Maximum shift of a host atom, density of states near the Fermi level and defect formation energy of point defects in crystals that contain silicon

This section treats 11 point defects in crystals that contain silicon. The table gives their maximum shift of a host atom, density of states near the Fermi level and defect formation energy, each computed with r2SCAN+D3(BJ) in the unnamed plane-wave code.

| crystal | crystal structure | defect | max. shift of a host atom (Å) | DOS within 0.4 eV of the Fermi level (states/eV per atom) | defect formation energy (eV) |
|---|---|---|---|---|---|
| La2CuIr4Si3 | P-4m2 | O interstitial, cell of 31 atoms | 0.6 | 0.4 | -2.250 |
| WSiC2 | P3m1 | Si-on-W antisite (site 2 of 3), cell of 48 atoms | 0.2 | 0.3 | -0.890 |
| SrAuSi3 | I4mm | Si vacancy (4-fold site), +0.75% biaxial strain in the (001) plane, cell of 24 atoms | 0.1 | 0.3 | 0.508 |
| SiGe2SnSe4S4 | Pm | Sn-on-S antisite (next to 2 Ge and 1 Si), cell of 24 atoms | 0.4 | 0.2 | 0.816 |
| ZrPt3Si4 | Pm | Pt vacancy (site 1 of 3), cell of 31 atoms | 1.5 | 0.3 | 1.418 |
| SiGeSn | P3m1 | Ge vacancy (next to 4 Si), cell of 23 atoms | 2.1 | 0.2 | 1.999 |
| LaIrSi3 | I4mm | Si vacancy (5-fold site), cell of 44 atoms | 0.2 | 0.3 | 2.122 |
| Si3Ge7C4 | R3m | Ge interstitial, cell of 43 atoms | 2.0 | 0.2 | 2.138 |
| Si4Ge3Sn4C5 | Pm | Sn vacancy (site 1 of 4), cell of 31 atoms | 0.3 | 0.2 | 2.809 |
| ThCu2Si2 | I4/mmm | Cu interstitial, cell of 26 atoms | 0.4 | 0.3 | 3.396 |
| Nb10Si6C | P-31m | Nb vacancy (site 3 of 3), cell of 33 atoms | 0.1 | 0.4 | 4.114 |

- The Nb vacancy in Nb10Si6C shows the highest defect formation energy in the table (4.114 eV), while the O interstitial in La2CuIr4Si3 shows the lowest (-2.250 eV).
- The density of states near the Fermi level does not follow the defect formation energy in any evident way here.
- The Si vacancy in LaIrSi3 and the Ge interstitial in Si3Ge7C4 have nearly the same defect formation energy, 2.122 eV and 2.138 eV, yet their density of states near the Fermi level differs clearly: 0.3 states/eV per atom against 0.2 states/eV per atom.